### A worked example: electron affinity and minimum direct gap in films with (100) faces

Each row of the table is one of 7 films with (100) faces, and the columns give the electron affinity and minimum direct gap. These values were obtained by calculation with BLYP in SIESTA 5.4.2. Before these calculations, the crystal structures had been relaxed with a different method, PBEsol.

| crystal | crystal structure | film | electron affinity (eV) | minimum direct gap (eV) |
|---|---|---|---|---|
| NbCoO4(100) | C2/m | 5.8 Å | 6.480 | 0.240 |
| GaCuO2(100) | Pna2_1 | 10.7 Å | 4.613 | 0.404 |
| KCu3S2(100) | C2/m | 19.8 Å | 2.457 | 0.641 |
| Al3As2P(100) | I-4m2 | 6.0 Å | 4.536 | 0.645 |
| BaCdPF(100) | P4/nmm | 4.3 Å | 2.046 | 1.155 |
| NbGaO4(100) | I-4m2 | 7.6 Å | 4.024 | 3.134 |
| Na5Br2Cl3(100) | C2/m | 18.2 Å | 1.220 | 4.714 |

Sort the rows by minimum direct gap and the electron affinity mostly drops as you go, so a larger minimum direct gap usually means a smaller electron affinity. Al3As2P(100) and KCu3S2(100) run against this tendency. Al3As2P(100) has the larger minimum direct gap of the two (0.645 eV and 0.641 eV), while its electron affinity is larger (4.536 eV and 2.457 eV).